For 7 point defects in crystals that contain germanium, I ran r2SCAN calculations in the unnamed plane-wave code and collected the distance to the site's neighbours and change in volume per atom in the table below.

| crystal | crystal structure | defect | mean distance to neighbours (Å) | change in volume (%) |
|---|---|---|---|---|
| Ta2NbGe6 | C222 | V-doped, cell of 36 atoms | 2.7487 | -0.7 |
| Co2SiGe | P2_1 | 25% Sb | 2.7177 | 6.2 |
| Si2GeSn | P-4m2 | 25% Al | 2.5942 | 2.0 |
| Ni4Si3Ge | R3 | Sb-doped, cell of 32 atoms | 2.5601 | 2.6 |
| GeNi2O4 | spinel | Br-doped, cell of 28 atoms | 2.3709 | 5.7 |
| GeSn3O8 | C2/m | Sb-doped, cell of 48 atoms | 2.0109 | 1.0 |
| SnGeSiC | R3m | N-doped, cell of 28 atoms | 1.8192 | 0.4 |

V-doped Ta2NbGe6 has the largest distance to the site's neighbours in the table at 2.7487 Å, and N-doped SnGeSiC the smallest distance to the site's neighbours at 1.8192 Å. There is no clear trend between the distance to the site's neighbours and the change in volume per atom here.